**Table of surface energy, maximum atomic spin moment and work function for films with (010) faces**

We calculate the surface energy, maximum atomic spin moment and work function of 8 films with (010) faces with LDA in Quantum ESPRESSO, and the table below gives the results.

| crystal | crystal structure | film | surface energy (J/m²) | max. spin moment of an atom (μB) | work function (eV) |
|---|---|---|---|---|---|
| Li2CuO2(010) | Immm | 5.4 Å | 0.8 | 0.534 | 3.5 |
| Mn3SeS2(010) | Immm | 4.9 Å | 0.5 | 3.448 | 4.7 |
| MnCoSi(010) | Pnma | 3.5 Å | 2.7 | 2.647 | 4.8 |
| V2Mn2O7(010) | C2/m | 12.8 Å | 0.9 | 3.512 | 4.9 |
| MnNiP(010) | Pnma | 3.4 Å | 2.4 | 2.602 | 5.0 |
| Fe3CoNiPd(010) | Amm2 | 5.3 Å | 2.8 | 2.885 | 5.1 |
| FeNiB2(010) | Amm2 | 7.0 Å | 3.6 | 1.420 | 5.1 |
| Fe2Co(010) | Cmmm | 11.8 Å | 2.9 | 2.679 | 5.2 |

As a tendency, the table pairs a higher surface energy with a larger work function. Li2CuO2(010) and Mn3SeS2(010) go against this tendency: Li2CuO2(010) has the higher surface energy (0.8 J/m² against 0.5 J/m²), yet its work function is smaller, 3.5 eV against 4.7 eV. We split the table into the 3 crystals that contain iron and the others. The mean work function is 5.1 eV for the first group and 4.6 eV for the second. Fe2Co(010) has the largest work function in the table, 5.2 eV, and Li2CuO2(010) has the smallest work function, 3.5 eV.